Calculated values of minimum direct gap, minimum optical phonon frequency and refractive index are tabulated for 11 crystals that contain tellurium. The method is PBE and the program VASP.

```
crystal       structure  minimum direct gap (eV)  min. optical phonon at Γ (cm⁻¹)  long-wavelength refractive index
Mg4HgTe5           Imm2                      1.3                               24                             2.590
Zn2BeTeS2          Imm2                      1.4                               71                             2.585
Mg4TeSe2S          P3m1                      1.6                               36                             2.189
TaCu3Te4          P-43m                      1.6                               63                             2.988
HfTeO4             Cmmm                      1.8                             -234                             2.564
Ba4TeSe3          Pm-3m                      1.9                               47                             2.330
Ga2TeS2          I4_1md                      2.1                               46                             2.510
Mg4Te3S           P-4m2                      2.1                               46                             2.299
WTeO6               R-3                      2.2                              167                             2.464
K2Te       antifluorite                      2.2                               99                             1.865
Cs2Te      antifluorite                      2.2                               52                             1.876
```

There is a general tendency for the refractive index to decrease as the minimum direct gap increases. Compare Ga2TeS2 with Mg4TeSe2S: the minimum direct gap is 2.1 eV and 1.6 eV respectively, so Ga2TeS2 has the larger minimum direct gap, yet its refractive index is higher (2.510 against 2.189). Likewise, WTeO6 and Mg4Te3S do not follow the pattern. WTeO6 has the larger minimum direct gap, 2.2 eV against 2.1 eV. Its refractive index, however, is higher than the one obtained for Mg4Te3S: 2.464 compared with 2.299. Negative values in the phonon table are to be read as imaginary frequencies. Their presence shows that the structure, as given, is unstable.